## Calculated values of density, density of states near the Fermi level and volume per atom: crystals that contain aluminium

Listed here are 11 crystals that contain aluminium together with their density, density of states near the Fermi level and volume per atom, as calculated in VASP 6.6.1 at the PBE level.

<table>
<tr><th>crystal</th><th>structure</th><th>density (g/cm³)</th><th>DOS within 0.2 eV of the Fermi level (states/eV per atom)</th><th>volume per atom (Å³)</th></tr>
<tr><td>Zr2TaAlW4</td><td>P4/mmm</td><td>13.245</td><td>1.048</td><td>17.64</td></tr>
<tr><td>TaAlCoCu</td><td>P4mm</td><td>10.159</td><td>0.654</td><td>13.50</td></tr>
<tr><td>Al4NiCuPt2</td><td>Amm2</td><td>9.357</td><td>0.289</td><td>13.76</td></tr>
<tr><td>TiAlRu2</td><td>Heusler</td><td>8.158</td><td>0.906</td><td>14.09</td></tr>
<tr><td>Al4NiCu2Pt</td><td>Pmm2</td><td>7.547</td><td>0.246</td><td>13.44</td></tr>
<tr><td>NbAlNiCu</td><td>P4mm</td><td>7.354</td><td>0.784</td><td>13.67</td></tr>
<tr><td>Al3Pt</td><td>P4/mmm</td><td>7.297</td><td>0.331</td><td>15.70</td></tr>
<tr><td>Al3NiRu2</td><td>P-3m1</td><td>7.258</td><td>0.240</td><td>13.03</td></tr>
<tr><td>MnAl3Ni4</td><td>Im-3m</td><td>6.346</td><td>0.565</td><td>12.12</td></tr>
<tr><td>NbAl2Ni</td><td>I-4m2</td><td>5.754</td><td>0.867</td><td>14.83</td></tr>
<tr><td>Al2NiCu</td><td>Cm</td><td>5.687</td><td>0.236</td><td>12.86</td></tr>
</table>

The volume per atom ranges from 12.12 Å³ for MnAl3Ni4 to 17.64 Å³ for Zr2TaAlW4. Where the volume per atom is larger, the density of states near the Fermi level is usually higher too, although the relation is not strict. Compare Al4NiCu2Pt and MnAl3Ni4: the volume per atom is larger for Al4NiCu2Pt (13.44 Å³ as opposed to 12.12 Å³), yet the density of states near the Fermi level of Al4NiCu2Pt is lower, at 0.246 states/eV per atom against 0.565 states/eV per atom. With nearly identical volume per atom (13.50 Å³ for TaAlCoCu, 13.44 Å³ for Al4NiCu2Pt), the two crystals still show a clear difference in density of states near the Fermi level: 0.654 states/eV per atom and 0.246 states/eV per atom respectively. Among the 7 crystals that contain nickel, the volume per atom averages 13.39 Å³. Among the remaining crystals it averages 15.23 Å³. As PBE generally overestimates volumes slightly, the densities given here are likely to be a little too low. Not all of these crystals need be possible to make. Calculations like these do not decide that, and some exist only on paper.